**Calculated distance to the site's neighbours and maximum gap near the Fermi level of point defects in crystals that contain phosphorus**

Table contents: distance to the site's neighbours and maximum gap near the Fermi level of 13 point defects in crystals that contain phosphorus, from r2SCAN calculations performed with the unnamed plane-wave code.

```
crystal,crystal structure,defect,mean distance to neighbours (Å),max. gap near the Fermi level (eV)
BaMg2P2O8,R-3,12.5% As,1.6900,5.754
CuPN2,I-42d,12.5% Ge,2.3182,0.855
BP,wurtzite,6.25% Sn,2.3707,0.920
AlGa3P4,P-4m2,"Si-doped, cell of 32 atoms",2.3942,1.490
AlIn3P4,P-43m,"Ge-doped, cell of 32 atoms",2.4541,1.215
Zn3P2,P4_2/nmc,"Se-doped, cell of 40 atoms",2.4730,0.710
SiGe5AsP5,–,"20% S, sheet",2.5281,0.514
In3AsP2,Imm2,11.1% Si,2.5639,0.552
Ga3As2P,P3m1,"12.5% Bi, +0.5% biaxial strain in the (0001) plane",2.6262,0.658
GaIn3P4,Amm2,25% Se,2.6650,0.380
Ga2AsP,P-4m2,"Te-doped, cell of 32 atoms",2.6727,1.322
AlP,wurtzite,6.25% Te,2.6748,2.187
BaCd2P2,P-3m1,"S-doped, cell of 30 atoms",2.8228,0.963
```

The distance to the site's neighbours ranges from 1.6900 Å for BaMg2P2O8 with 12.5% As to 2.8228 Å for S-doped BaCd2P2. Maximum gap near the Fermi level varies independently of distance to the site's neighbours across the listed crystals, as far as the table shows.